**Calculated minimum direct gaps of crystals of space group R-3c**

Below are calculated values of the minimum direct gaps for 12 crystals of space group R-3c. The method is HSE06, and the program is the unnamed code. All structures had first been relaxed with PBEsol. The mean atomic mass in the table was not calculated. It is taken from the formula.

```
crystal  minimum direct gap (eV)  mean atomic mass (u)
In2O3                      2.734                 55.53
YScO3                      4.974                 36.37
Sc2O3                      6.225                 27.58
MgCO3                      7.660                 16.86
Y2O3                       6.216                 45.16
Al2O3                      7.987                 20.39
Sr3As2                     1.516                 82.54
Ga2O3                      4.781                 37.49
LiTaO3                     4.874                 47.18
Cr2O3                      4.517                 30.40
LiNbO3                     4.075                 29.57
Co2O3                      3.781                 33.17
```

At the top of the range in minimum direct gap stands Al2O3, with 7.987 eV. At the bottom stands Sr3As2, with 1.516 eV. The minimum direct gap and the mean atomic mass tend to move in opposite directions. Where the minimum direct gap is larger, the mean atomic mass is mostly lower. Compare Y2O3 with LiNbO3. The minimum direct gap is larger for Y2O3 (6.216 eV) than for LiNbO3 (4.075 eV). Still, the mean atomic mass of Y2O3 is higher, at 45.16 u against 29.57 u. LiTaO3 and Co2O3 also depart from the trend. With 4.874 eV, LiTaO3 has a larger minimum direct gap than Co2O3, which has 3.781 eV. The mean atomic mass of LiTaO3 (47.18 u) is still higher than the mean atomic mass of Co2O3 (33.17 u).